For 12 crystals of three elements, the refractive index and effective hole mass were computed at the PBE level with VASP. The table gives the results.

| crystal | long-wavelength refractive index | hole mass (mₑ) |
|---|---|---|
| CsMgCl3 (P6_3/mmc) | 1.6 | 2.32 |
| Na4Br3Cl (Pm-3m) | 1.7 | 1.11 |
| Zn3CdF8 (Pm-3m) | 1.7 | 2.35 |
| Ba3CaCl8 (Pm-3m) | 1.7 | 1.20 |
| Ti3CO8 (P3m1) | 1.8 | 1.77 |
| Ca3PF3 (Pm-3m) | 1.9 | 0.50 |
| LiCuCl2 (R-3m) | 2.0 | 2.03 |
| PbClF (P6_3/mmc) | 2.1 | 1.06 |
| LuNbO4 (P-4m2) | 2.6 | 1.54 |
| Al8AsP7 (Cm) | 2.9 | 0.33 |
| NbNO (I4_1md) | 3.0 | 0.50 |
| Sc4InN5 (I4/m) | 3.2 | 0.43 |

The refractive index and the effective hole mass tend to move in opposite directions. Where the refractive index is higher, the effective hole mass is mostly smaller. LiCuCl2 and Na4Br3Cl go against this tendency. LiCuCl2 has the higher refractive index (2.0 against 1.7), yet its effective hole mass, 2.03 mₑ, is larger than that of Na4Br3Cl, 1.11 mₑ. Of all entries, Zn3CdF8 has the largest effective hole mass, 2.35 mₑ, and Al8AsP7 the smallest, 0.33 mₑ.